For 16 crystals of four elements, the volume per atom, bulk modulus and shear modulus were computed with GFN1-xTB. The program used was tblite 0.8.0. The table summarises the results. The mean atomic mass given in the table is not a result of the calculations. It follows directly from the chemical formula.

```
crystal             volume per atom (Å³)  bulk modulus (GPa)  mean atomic mass (u)  shear modulus (GPa)
Si8GeSnC10 (P1)                    11.52               195.2                    27                126.0
HfTi5C3N3 (Pm)                      9.81               229.7                    41                119.0
B4SbAsP2 (R3m)                     13.36               149.3                    38                115.6
B3AsPN (Cm)                        10.35               206.7                    25                115.4
Sc2Ga5InN8 (P-42m)                 11.93                97.4                    42                 40.3
NbSi3Ge2C2 (Cm)                    15.35                94.1                    43                 38.3
Al5GaAsP5 (Pmm2)                   21.57                69.2                    36                 36.1
Al5GaAs2P4 (Pm)                    21.59                69.1                    40                 35.3
Al2Ga4SbP5 (Pm)                    22.77                69.3                    51                 35.2
Al3Ga2As2P3 (Cm)                   22.04                66.2                    46                 35.0
Ga2InAsP2 (Cc)                     23.64                68.2                    65                 32.4
Si4Ge6SnPb (Cm)                    25.04                70.8                    73                 32.2
Si4Ge6SnPb (C222)                  25.15                69.1                    73                 29.7
Ga4InAs4P (I-4)                    23.87                62.4                    72                 29.1
Si2Ge4SnPb (Fmm2)                  26.57                65.4                    84                 24.2
In6SbAs3P2 (Cm)                    28.38                56.0                    91                 15.8
```

In most cases, a crystal whose volume per atom is larger has a shear modulus that is lower. The tendency does not hold for every pair. Compare Si8GeSnC10 and HfTi5C3N3: Si8GeSnC10 has the larger volume per atom (11.52 Å³ against 9.81 Å³), while its shear modulus is higher (126.0 GPa against 119.0 GPa). Among these crystals, the volume per atom is largest for In6SbAs3P2 and smallest for HfTi5C3N3, with values of 28.38 Å³ and 9.81 Å³ respectively.